Crystals that contain germanium compared by elastic constant C13 and elastic constant C33

We calculated the elastic constant C13 and elastic constant C33 of 16 crystals that contain germanium with SevenNet-0, running the calculations in SevenNet. The table gathers the results. Unlike the other values, the mean atomic mass is simply worked out from the formula of each crystal. Calculations like these do not tell us whether all of these crystals can actually be made. Some of them exist only on paper.

| crystal | C13 (GPa) | C33 (GPa) | mean atomic mass (u) |
|---|---|---|---|
| Sc2GeTe4 (I-4m2) | 13.1 | 84 | 96.1 |
| SrCaGe2O6 (P4/mmm) | 104.9 | 290 | 36.9 |
| CoRuSiGe (P4mm) | 180.5 | 249 | 65.2 |
| V2GeSn (R3m) | 34.6 | 96 | 73.3 |
| Ru4SiGe (P-6m2) | 193.8 | 315 | 84.2 |
| Ca6GeSnO2 (P4/mmm) | 36.6 | 94 | 46.4 |
| CoNi2Ge6 (P-3m1) | 94.0 | 135 | 68.0 |
| GeO2 (P3_221) | 22.1 | 95 | 34.9 |
| LaFeGe (P-62m) | 56.7 | 120 | 89.1 |
| CdGeP2 (I-42d) | 49.8 | 76 | 61.7 |
| BaSrGe2O6 (P4/mmm) | 100.9 | 250 | 46.6 |
| Ru8SiGe3 (P-6m2) | 201.6 | 338 | 87.9 |
| ScNiGe (P-62m) | 116.7 | 174 | 58.8 |
| Si3GeSnC3 (R3m) | 82.7 | 237 | 39.0 |
| Mg4SiGeO8 (I-4) | 75.9 | 155 | 23.3 |
| CsLaGe2O6 (P4/mmm) | 98.9 | 243 | 51.3 |

There is a tendency here, though not a strict law. A higher elastic constant C13 generally goes with a higher elastic constant C33. The trend breaks for CdGeP2 and GeO2: CdGeP2 has a higher elastic constant C13 (49.8 GPa, against 22.1 GPa for GeO2), but the elastic constant C33 of CdGeP2 is lower, at 76 GPa against 95 GPa. Splitting the table helps here. Crystals that contain ruthenium, 3 in all, average 192.0 GPa in elastic constant C13, and the rest average 68.2 GPa. Of all the crystals listed, Ru8SiGe3 has the highest elastic constant C13 and Sc2GeTe4 the lowest elastic constant C13, with 201.6 GPa and 13.1 GPa.